Calculated lattice parameter a and density of crystals of space group Pc that contain oxygen

For 7 crystals of space group Pc that contain oxygen I computed the lattice parameter a and density with PBEsol in CP2K. The table gives the results.

```
crystal	a (Å)	density (g/cm³)
Li2Ga2S3O	5.85	3.18
SiGeO4	5.09	2.98
KH2Br2ClO	4.37	2.69
SnSiO4	5.34	3.34
KH2BrCl2O	4.33	1.95
Li2Ga2SO3	5.40	3.81
KH2Br3O	4.46	3.02
```

Most crystals with a higher density also have a larger lattice parameter a. One exception is SnSiO4: its density is higher than that of Li2Ga2S3O (3.34 g/cm³ against 3.18 g/cm³), yet its lattice parameter a is smaller (5.34 Å against 5.85 Å).

The 3 crystals that contain potassium have a mean lattice parameter a of 4.39 Å, the others one of 5.42 Å. The lattice parameter a ranges from 4.33 Å for KH2BrCl2O to 5.85 Å for Li2Ga2S3O.

These calculations do not show whether all of these crystals can be made, and some of them exist only on paper.